Computed mean nearest-neighbour distance, density of states near the Fermi level and formation energy for crystals of space group Pm

For 10 crystals of space group Pm, we calculated the mean nearest-neighbour distance, density of states near the Fermi level and formation energy with AM05, using VASP, and the results are collected in the table below.

<table>
<tr><th>crystal</th><th>mean nearest-neighbour distance (Å)</th><th>DOS within 0.2 eV of the Fermi level (states/eV per atom)</th><th>formation energy (eV/atom)</th></tr>
<tr><td>HfTi2MoSi4</td><td>2.48</td><td>0.546</td><td>-0.730</td></tr>
<tr><td>HfTi2WSi4</td><td>2.48</td><td>0.516</td><td>-0.663</td></tr>
<tr><td>Ni3PtGe4</td><td>2.37</td><td>0.311</td><td>-0.415</td></tr>
<tr><td>ZrHfTi2Si4</td><td>2.52</td><td>0.280</td><td>-0.923</td></tr>
<tr><td>Ni3PtSi4</td><td>2.30</td><td>0.263</td><td>-0.646</td></tr>
<tr><td>PdPt3Si3Ge</td><td>2.43</td><td>0.237</td><td>-0.669</td></tr>
<tr><td>NiPtIr2Si4</td><td>2.37</td><td>0.230</td><td>-0.742</td></tr>
<tr><td>SiC</td><td>1.74</td><td>0.208</td><td>0.531</td></tr>
<tr><td>Ta2WCN2</td><td>2.07</td><td>0.148</td><td>-0.692</td></tr>
<tr><td>VCrB7C</td><td>1.79</td><td>0.114</td><td>-0.252</td></tr>
</table>

The highest formation energy in the table belongs to SiC (0.531 eV/atom), and the lowest belongs to ZrHfTi2Si4 (-0.923 eV/atom). The mean nearest-neighbour distance and the formation energy largely run against each other, so a larger mean nearest-neighbour distance mostly comes with a lower formation energy. The trend does not hold for HfTi2WSi4 and NiPtIr2Si4. Although the mean nearest-neighbour distance of HfTi2WSi4, 2.48 Å, is larger than that of NiPtIr2Si4, 2.37 Å, its formation energy is higher, at -0.663 eV/atom against -0.742 eV/atom. The mean formation energy is -0.138 eV/atom among the 3 crystals that contain carbon and -0.684 eV/atom among the rest. It should be kept in mind that the calculations say nothing about whether each of these crystals can actually be made, and some are known only on paper.